Listed below are 14 point defects in crystals that contain aluminium together with their change in volume per atom and distance to the site's neighbours, as calculated with PBEsol in VASP.

| crystal | crystal structure | defect | change in volume (%) | mean distance to neighbours (Å) |
|---|---|---|---|---|
| AlGa5P6 | Cm | 6.67% Si | -0.74 | 2.281 |
| AlGaInP3 | P3m1 | Zn-doped, cell of 24 atoms | -0.71 | 2.364 |
| TaAl3 | Cmmm | W-doped, cell of 36 atoms | -0.68 | 2.809 |
| Al2In3As4N | R3m | Zn-doped, cell of 30 atoms | -0.38 | 2.428 |
| AlBN2 | R3m | Zn-doped, cell of 28 atoms | 0.37 | 1.912 |
| Al3P2N | C222 | O-doped, cell of 24 atoms | 0.46 | 2.056 |
| Ti3Al11W2 | P4mm | 4.55% Sn | 1.43 | 2.836 |
| NbAlPb2O6 | P4/mmm | 16.7% F | 1.63 | 1.990 |
| Al2PN | P3m1 | O-doped, cell of 36 atoms | 1.75 | 2.175 |
| Y4AlInN6 | P3m1 | 16.7% C | 1.80 | 2.409 |
| Sc4Al3N7 | Immm | 14.3% C | 2.05 | 2.159 |
| AlTlS2 | P6_3/mmc | In-doped, cell of 32 atoms | 2.07 | 2.572 |
| LiAl | R-3m | 25% Mg, +2% biaxial strain in the (111) plane | 2.69 | 2.829 |
| Al5Ga3N8 | P3m1 | 16.7% Pb | 3.57 | 2.269 |

No clear connection between the distance to the site's neighbours and the change in volume per atom emerges from these data. Compare W-doped TaAl3 and Ti3Al11W2 with 4.55% Sn: the distance to the site's neighbours is 2.809 Å and 2.836 Å, nearly identical, whereas the change in volume per atom is -0.68 % and 1.43 %.